# Crystals of space group Imm2 that contain phosphorus: calculated volume per atom, Young's modulus and formation energy

I ran SevenNet-l3i5 calculations in SevenNet for 9 crystals of space group Imm2 that contain phosphorus, and the table below gives the volume per atom, Young's modulus and formation energy that came out of them. I included the mean atomic mass, though it comes from the formula alone and not from the calculations.

| crystal | mean atomic mass (u) | volume per atom (Å³) | Young's modulus (GPa) | formation energy (eV/atom) |
|---|---|---|---|---|
| TiMoP2 | 51 | 14.9 | 187.8 | -0.9666 |
| TaNbP2 | 84 | 16.1 | 254.2 | -0.9734 |
| Nb6AsP5 | 66 | 16.4 | 248.8 | -0.9439 |
| Ta2AsP | 117 | 16.9 | 228.1 | -0.7273 |
| Nb2AsP | 73 | 17.1 | 230.6 | -0.8488 |
| AlIn2P2N | 55 | 20.0 | 79.8 | -0.2431 |
| Al2Ga3AsP4 | 46 | 21.3 | 99.5 | -0.4981 |
| Ga5AsP4 | 55 | 21.3 | 94.7 | -0.4041 |
| Al2Ga2InP5 | 46 | 21.8 | 99.0 | -0.4662 |

The formation energy tends to move opposite to the Young's modulus, in the sense that crystals whose Young's modulus is higher mostly have a lower formation energy. An example that does not follow the pattern is Nb2AsP, whose Young's modulus of 230.6 GPa exceeds the 187.8 GPa of TiMoP2, while the formation energy of Nb2AsP (-0.8488 eV/atom) is higher than that of TiMoP2 (-0.9666 eV/atom). If you separate out the 3 crystals that contain aluminium, their mean Young's modulus is 92.8 GPa, against 207.4 GPa for the remaining ones.